# Table of crystals that contain carbon with band gaps

For 8 crystals that contain carbon I calculated the band gaps with SOGGA, using VASP, and collected the results in the table below. The crystal structures were relaxed beforehand with HSE06+D3, not with the method used for these values. The mean atomic mass column needs no calculation at all, since the formula fixes it.

```
crystal,structure,band gap (eV),mean atomic mass (u)
CF4,C2/c,9.3,18
CO2,Pnma,6.6,15
CS2,Cmce,3.3,25
CS2,Pnma,3.2,25
H12C11S,P-1,2.8,7
Se2C,rutile,2.4,57
Se2C,Pnma,2.4,57
Te2C,Pnma,1.0,89
```

- Looking down the columns, crystals with a larger band gap usually show a lower mean atomic mass.
- CF4 and H12C11S go against the trend. The band gap is larger for CF4 (9.3 eV versus 2.8 eV), but the mean atomic mass of CF4 (18 u) is higher than that of H12C11S (7 u).
- In this set, CF4 has the largest band gap, 9.3 eV, and Te2C the smallest, 1.0 eV.